Calculated defect formation energy, maximum shift of a host atom and outward shift of the neighbours of point defects in crystals that contain gallium

Listed below are 7 point defects in crystals that contain gallium, each with its defect formation energy, maximum shift of a host atom and outward shift of the neighbours, all calculated with PET-OMat-S as implemented in UPET.

| crystal | crystal structure | defect | defect formation energy (eV) | max. shift of a host atom (Å) | mean outward shift of neighbours (Å) |
|---|---|---|---|---|---|
| GaHg2PtPb2 | R-3m | Pb vacancy, cell of 23 atoms | 0.831 | 0.767 | -0.223 |
| Al2Ga3P5 | R3m | P-on-Ga antisite (site 2 of 3), cell of 30 atoms | 2.598 | 0.062 | -0.008 |
| Al6GaP7 | R3m | Al-on-P antisite (site 7 of 7), cell of 42 atoms | 4.048 | 0.249 | 0.194 |
| GaMo4Se4S4 | Cm | Mo vacancy (next to 3 Mo, 3 S and 3 Se), cell of 25 atoms | 2.572 | 0.215 | -0.033 |
| GaInN2 | P3m1 | Ga-on-In antisite (site 3 of 3), cell of 36 atoms | -1.292 | 0.191 | -0.160 |
| GaIn2As2P | P3m1 | Ga-on-As antisite (next to 3 Ga and 1 In), cell of 24 atoms | 1.672 | 0.051 | 0.007 |
| Al3Ga5N8 | P3m1 | Al-on-Ga antisite (site 5 of 5), cell of 48 atoms | -1.908 | 0.062 | -0.056 |

In general, the outward shift of the neighbours increases with the defect formation energy, although the correspondence is not strict. The Pb vacancy in GaHg2PtPb2 departs from this tendency. Its defect formation energy is higher than that of the Al-on-Ga antisite in Al3Ga5N8 (0.831 eV against -1.908 eV), yet its outward shift of the neighbours is smaller (-0.223 Å against -0.056 Å). Separating out the 3 crystals that contain phosphorus gives a mean outward shift of the neighbours of 0.064 Å for this group and -0.118 Å for the others. At the extremes of the table are the Al-on-P antisite in Al6GaP7, whose outward shift of the neighbours of 0.194 Å is the largest outward shift of the neighbours listed, and the Pb vacancy in GaHg2PtPb2, whose outward shift of the neighbours of -0.223 Å is the smallest outward shift of the neighbours. The energies quoted refer to neutral defects and to exchange of atoms with the pure elements.